The table below lists the mean nearest-neighbour distance and transverse speed of sound of 9 crystals that contain phosphorus, calculated with PET-OMat-S in UPET.

```
crystal              mean nearest-neighbour distance (Å)  transverse speed of sound (km/s)
In4SbAs2P (Amm2)                                  2.6577                              2.13
AlInP2 (R3m)                                      2.4257                              3.18
Ga2AsP (Pmn2_1)                                   2.4095                              3.08
VRe3P4 (Pmm2)                                     2.4009                              3.11
Al6AsP5 (Cm)                                      2.3897                              4.24
AlBSbP (Pmm2)                                     2.1930                              2.35
GaBP2 (P3m1)                                      2.0883                              4.48
GaBPN (Pmn2_1)                                    1.7781                              5.17
CdCo2Sb2P6O24 (R-3)                               1.6145                              3.38
```

For most pairs of crystals in the table, the one with the larger mean nearest-neighbour distance has the lower transverse speed of sound. An exception is AlInP2. Its mean nearest-neighbour distance (2.4257 Å) is larger than that of AlBSbP (2.1930 Å), yet its transverse speed of sound, 3.18 km/s, is higher than the 2.35 km/s of AlBSbP. The largest mean nearest-neighbour distance in the table belongs to In4SbAs2P, with 2.6577 Å. At the other end of the range lies CdCo2Sb2P6O24, with 1.6145 Å.